In this section I turn to 17 crystals of space group C2/m. Their net spin moment per atom, formation energy, mean nearest-neighbour distance and density, as listed below, come from calculations with PBEsol that I carried out in VASP.

| crystal | net moment per atom (μB) | formation energy (eV/atom) | mean nearest-neighbour distance (Å) | density (g/cm³) |
|---|---|---|---|---|
| CrAgS2 | 0.00 | -0.491 | 2.343 | 5.16 |
| Ti2TaNbO8 | 0.08 | -2.935 | 1.989 | 6.22 |
| FeNi3 | 1.11 | -0.027 | 2.458 | 9.10 |
| MgCr2NiO8 | 0.17 | -1.845 | 1.707 | 3.78 |
| Mg3CuO4 | 0.12 | -2.200 | 2.052 | 4.45 |
| LiCrS2 | 0.00 | -1.030 | 2.418 | 3.43 |
| Mn2SeS | 0.00 | -0.399 | 2.539 | 5.34 |
| CoNi2 | 0.97 | 0.004 | 2.427 | 9.41 |
| Al2FeB6 | 0.21 | -0.090 | 1.906 | 3.99 |
| Gd2AlGaO6 | 1.40 | -2.936 | 1.998 | 7.29 |
| La2AlFeO6 | 0.50 | -2.938 | 2.007 | 6.65 |
| CoNi2Pt3 | 0.69 | -0.043 | 2.598 | 16.19 |
| CoNi4 | 0.83 | -0.003 | 2.439 | 9.41 |
| Co3Ni8Pt | 0.88 | 0.003 | 2.450 | 10.73 |
| NaScMn4As4 | 0.71 | -0.384 | 2.465 | 6.28 |
| Sr2ZrRuO6 | 0.20 | -2.672 | 2.098 | 6.00 |
| Fe2N2O7 | 0.75 | -0.273 | 1.495 | 4.21 |

The highest density in the table belongs to CoNi2Pt3 and the lowest to LiCrS2. By and large, net spin moment per atom and density move in the same direction in this table. A counterexample: Gd2AlGaO6 (net spin moment per atom 1.40 μB, density 7.29 g/cm³) and CoNi2Pt3 (net spin moment per atom 0.69 μB, density 16.19 g/cm³). The net spin moment per atom of Gd2AlGaO6 is larger, yet its density is lower.